Table: surface energy and work function for films with (100) faces

Below are 12 films with (100) faces with their surface energy and work function. The values were calculated with PBEsol, using Quantum ESPRESSO 7.5.

```
crystal,crystal structure,film,surface energy (J/m²),work function (eV)
NiB(100),Cmcm,8.7 Å,2.7,5.04
Cu2GeTe3(100),Imm2,6.4 Å,0.4,5.04
TiNi4W(100),C2/m,15.4 Å,2.9,4.98
Pd2SiGe(100),Pmn2_1,5.2 Å,1.4,4.59
NiRuSi2(100),P2_1,9.1 Å,2.8,4.56
MoO2(100),P4_2/mnm,4.6 Å,1.4,4.43
GaIn4Te5(100),C2/m,12.4 Å,0.4,4.32
Cr2AlB2(100),Cmmm,7.3 Å,3.7,4.30
FeBiI(100),Pmn2_1,7.5 Å,0.5,4.16
TiNbCu2(100),P2/m,9.6 Å,2.4,3.89
ZrNb3(100),Cmmm,11.5 Å,2.2,3.56
Sc2Al2InN5(100),C2/m,4.4 Å,3.1,3.02
```

Across these crystals, the work function says little about the surface energy.